### Calculated formation energy and mean nearest-neighbour distance for crystals that contain silicon

Here are 14 crystals that contain silicon together with their formation energy and mean nearest-neighbour distance. These values are calculated, not measured: the method is MACE-MPA-0, and the program is MACE. Unlike the other columns, the mean atomic mass was not calculated with the method above but worked out from the formula.

| crystal | structure | formation energy (eV/atom) | mean atomic mass (u) | mean nearest-neighbour distance (Å) |
|---|---|---|---|---|
| MnCoSi | half-Heusler | −0.116 | 47.32 | 2.361 |
| CoNiSi2As2 | R3m | −0.149 | 53.94 | 2.414 |
| BaAl2SiPb | P3m1 | −0.167 | 85.32 | 2.743 |
| W5Si9Ge | Fmm2 | −0.315 | 82.97 | 2.608 |
| CrSi2 | P6_422 | −0.316 | 36.06 | 2.445 |
| VFeSi2 | P2_1 | −0.426 | 40.74 | 2.323 |
| WMoSi4 | P4/nmm | −0.438 | 65.36 | 2.610 |
| CoNi2RuSi4 | Pm | −0.524 | 48.72 | 2.325 |
| ZrCrSiN3 | P3m1 | −0.698 | 35.55 | 2.020 |
| TiNiSi | half-Heusler | −0.709 | 44.88 | 2.414 |
| Zr5SiSb3 | P6_3/mcm | −0.815 | 94.39 | 2.839 |
| SiGePbO6 | P2 | −1.724 | 44.88 | 1.719 |
| SiO2 | C2 | −2.942 | 20.03 | 1.628 |
| HfSiO4 | P2 | −3.205 | 45.10 | 1.717 |

Reading down the mean nearest-neighbour distance column, Zr5SiSb3 has the largest value at 2.839 Å, and SiO2 has the smallest at 1.628 Å. As a rule, mean nearest-neighbour distance and mean atomic mass move together in this table. A larger mean nearest-neighbour distance tends to come with a higher mean atomic mass, though not in every case. Compare CrSi2 and CoNi2RuSi4. CrSi2 has the larger mean nearest-neighbour distance, 2.445 Å against 2.325 Å. But its mean atomic mass, 36.06 u, is lower than the 48.72 u of CoNi2RuSi4.

Some of the crystals in this list exist only on paper. Calculations of this kind do not settle whether all of them can be made.